## Worked example: volume per atom and density of crystals that contain titanium

This table gives calculated values of volume per atom and density for 11 crystals that contain titanium. The calculations were done with TPSS in VASP. The mean atomic mass in the table is not a result of the calculations. It follows directly from the chemical formula.

| crystal | structure | volume per atom (Å³) | mean atomic mass (u) | density (g/cm³) |
|---|---|---|---|---|
| TiH2 | fluorite | 7.12 | 16.63 | 3.877 |
| TiAlN2 | P4/nmm | 9.04 | 25.72 | 4.723 |
| TiMoN2 | P-3m1 | 9.87 | 42.96 | 7.224 |
| SrTi3O6 | R32 | 11.44 | 32.72 | 4.751 |
| Y4HfTi2SnO14 | C2/m | 12.43 | 44.21 | 5.904 |
| TiAlPtRu | P4mm | 14.47 | 92.75 | 10.642 |
| TiOs | CsCl type | 14.59 | 119.05 | 13.550 |
| TiS | NiAs type | 14.77 | 39.96 | 4.493 |
| Ba2TiPbO6 | Amm2 | 14.80 | 62.57 | 7.021 |
| TiIn | Pmma | 18.91 | 81.34 | 7.141 |
| TiPbSe3 | cubic perovskite | 24.78 | 98.40 | 6.594 |

The volume per atom ranges from 7.12 Å³ for TiH2 up to 24.78 Å³ for TiPbSe3. Broadly speaking, where the mean atomic mass is higher, the volume per atom is larger as well. Compared with TiIn, TiOs has the higher mean atomic mass (119.05 u against 81.34 u), yet its volume per atom of 14.59 Å³ is smaller than the 18.91 Å³ of TiIn. We see this again for Y4HfTi2SnO14 and TiS. Here Y4HfTi2SnO14 has the higher mean atomic mass, 44.21 u compared with 39.96 u for TiS. Even so, its volume per atom is smaller, at 12.43 Å³ as opposed to 14.77 Å³.